We calculated the longitudinal speed of sound, Debye temperature and mean nearest-neighbour distance of 12 crystals that contain magnesium with MACE-MPA-0+D3(BJ) as implemented in MACE 0.3.16, and the values are collected in the table.

| crystal | structure | longitudinal speed of sound (km/s) | elastic Debye temperature (K) | mean nearest-neighbour distance (Å) |
|---|---|---|---|---|
| MgSiP2O8 | Amm2 | 7.5 | 711.5 | 1.5946 |
| MgZnFeH6 | F-43m | 7.1 | 666.5 | 1.6968 |
| Mg4SiGeO8 | F-43m | 8.8 | 799.5 | 1.8260 |
| Mg4HfSiO8 | F-43m | 7.2 | 584.8 | 1.8787 |
| MgZnGe2O6 | R3 | 7.1 | 585.8 | 1.9092 |
| MgHfTiO5 | Amm2 | 6.5 | 498.7 | 1.9614 |
| Mg2Zn5CdO8 | Pm | 5.8 | 386.1 | 1.9903 |
| MgSc4ZnO8 | F-43m | 8.1 | 622.9 | 2.0526 |
| Mg4Zn3O7 | R-3m | 7.6 | 658.9 | 2.1162 |
| MgZn4O5 | C2/m | 6.8 | 551.6 | 2.1303 |
| MgZn5Hg2Te4S4 | P1 | 3.4 | 179.8 | 2.4630 |
| Mg2Si | antifluorite | 7.0 | 499.9 | 2.7027 |

The mean nearest-neighbour distance ranged from 1.5946 Å for MgSiP2O8 to 2.7027 Å for Mg2Si. The Debye temperature tended to be lower where the mean nearest-neighbour distance was larger, with some exceptions. An exception was Mg4Zn3O7, whose mean nearest-neighbour distance of 2.1162 Å exceeded the 1.8787 Å of Mg4HfSiO8, while its Debye temperature of 658.9 K was higher than the 584.8 K of Mg4HfSiO8. MgZn4O5 and Mg2Zn5CdO8 also ran counter to the tendency, in that MgZn4O5 had a larger mean nearest-neighbour distance than Mg2Zn5CdO8 (2.1303 Å and 1.9903 Å, respectively) but a Debye temperature that was higher (551.6 K compared with 386.1 K).

Calculations of this kind do not show whether all of these crystals can be made, and some of them exist only on paper.